Table of change in volume per atom, maximum atomic spin moment and gap between filled and empty levels for point defects in crystals that contain magnesium

The table below lists the change in volume per atom, maximum atomic spin moment and gap between filled and empty levels of 11 point defects in crystals that contain magnesium, calculated with r2SCAN in VASP 6.6.1.

| crystal | crystal structure | defect | change in volume (%) | max. spin moment of an atom (μB) | gap between filled and empty levels (eV) |
|---|---|---|---|---|---|
| MgZn2CdO4 | Pm | 12.5% N | 0.651 | 0.51 | 0.501 |
| Mg3SeS2 | P3m1 | P-doped, cell of 24 atoms | 1.069 | 0.32 | 0.000 |
| MgZn2O3 | Imm2 | 10% Mn | 0.725 | 4.41 | 0.891 |
| MgMoO4 | P2/c | Ag-doped, cell of 24 atoms | 3.419 | 0.46 | 0.000 |
| Y4MgZnS8 | F-43m | 6.25% P | 0.508 | 0.33 | 0.378 |
| Mg2SiGeN4 | Pc | C-doped, cell of 32 atoms | 1.199 | 0.38 | 1.400 |
| Mg3MoN4 | Pmn2_1 | S-doped, cell of 32 atoms | 3.926 | 0.67 | 0.580 |
| Mg2SeS | R3m | In-doped, cell of 28 atoms | 1.984 | 0.27 | 0.256 |
| Mg7ZnO8 | Cmmm | 7.14% Au | 3.608 | 0.52 | 0.936 |
| Mg2SiO4 | P-3m1 | 25% In | 4.069 | 0.24 | 0.000 |
| Mg4Si2GeSnN8 | P1 | Sb-doped, cell of 32 atoms | 4.065 | 0.24 | 0.068 |

Averaged over the 4 crystals that contain zinc, the maximum atomic spin moment is 1.44 μB. For the rest it is 0.37 μB. In most cases, the crystal with the larger gap between filled and empty levels also has the larger maximum atomic spin moment. Against the tendency, the maximum atomic spin moment of C-doped Mg2SiGeN4 is smaller than that of S-doped Mg3MoN4 (0.38 μB against 0.67 μB), even though C-doped Mg2SiGeN4 has the larger gap between filled and empty levels (1.400 eV against 0.580 eV).